We calculated the maximum atomic spin moment, maximum gap near the Fermi level and maximum shift of a host atom of 6 point defects in crystals that contain arsenic with PBE, using VASP 6.6.1. The results are collected in the table.

```
crystal      crystal structure                                                                 defect  max. spin moment of an atom (μB)  max. gap near the Fermi level (eV)  max. shift of a host atom (Å)
Al2AsP                     R3m                                            P vacancy, cell of 27 atoms                             0.049                                 0.9                           0.56
Al3As2P                  I-4m2                                    Al-on-As antisite, cell of 30 atoms                             0.154                                 0.5                           0.14
BAsO4                      I-4                                            B vacancy, cell of 29 atoms                             0.386                                 1.5                           0.73
Al4AsP3                    R3m                                           As vacancy, cell of 31 atoms                             0.047                                 0.8                           0.18
Al3Ga2As3P2                 Cm                             As vacancy (site 2 of 3), cell of 29 atoms                             0.196                                 0.8                           0.28
AlAs                     I-4m2  As vacancy, +1.5% biaxial strain in the (001) plane, cell of 31 atoms                             0.038                                 0.9                           0.23
```

Of the crystals in the table, the B vacancy in BAsO4 had the largest maximum shift of a host atom (0.73 Å) and the Al-on-As antisite in Al3As2P the smallest maximum shift of a host atom (0.14 Å). There was a general trend in the table for the maximum gap near the Fermi level to be larger when the maximum shift of a host atom was larger. The trend did not hold for the As vacancy in Al3Ga2As3P2 and the As vacancy in AlAs: the As vacancy in Al3Ga2As3P2 had the larger maximum shift of a host atom (0.28 Å, against 0.23 Å for the As vacancy in AlAs), but its maximum gap near the Fermi level, 0.8 eV, was smaller than that of the As vacancy in AlAs, 0.9 eV.